# Crystals that contain niobium: volume per atom and bulk modulus

Listed below are 15 crystals that contain niobium together with their volume per atom and bulk modulus, as calculated in UPET at the PET-MAD-S 1.6 level.

```
crystal             volume per atom (Å³)  bulk modulus (GPa)
NbMo2N3 (P6_322)                    10.3                 282
Ta4NbN5 (P-6m2)                     10.8                 269
TiNb4C2N3 (R3m)                     10.9                 247
Hf3TaNb2C6 (P-3m1)                  11.7                 249
TaNbCN (P3)                         11.8                 268
NbV3Rh12 (Im-3m)                    13.7                 238
Nb4Si2CN (P-3m1)                    13.8                 209
NbC (zinc blende)                   14.1                 202
TiNbRu2 (P4/mmm)                    15.4                 169
NbAl3 (I4/mmm)                      15.8                 122
Ti3Nb2Al11 (P4mm)                   15.8                 108
Zr3Nb5Si8 (Pm)                      16.1                 167
Ta3Nb3AsP5 (Cm)                     16.1                 169
NbAl5 (P-3m1)                       16.4                  99
Nb2S5 (Pbam)                        27.5                  16
```

For the bulk modulus, the extremes are NbMo2N3 (282 GPa) and Nb2S5 (16 GPa), the former being the highest and the latter the lowest. The volume per atom and the bulk modulus tend to move in opposite directions: a larger volume per atom mostly goes with a lower bulk modulus. Compare TaNbCN with TiNb4C2N3. The volume per atom is 11.8 Å³ for TaNbCN and 10.9 Å³ for TiNb4C2N3, so TaNbCN has the larger volume per atom, but its bulk modulus is higher: 268 GPa against 247 GPa. A further exception is Zr3Nb5Si8, which has a larger volume per atom than Ti3Nb2Al11 (16.1 Å³ compared with 15.8 Å³) but a higher bulk modulus (167 GPa compared with 108 GPa). Of the crystals in the table, 5 contain nitrogen. Their bulk modulus averages 255 GPa, against 154 GPa for the others.

Whether all of these crystals can be made is not something these calculations reveal, and some exist only on paper.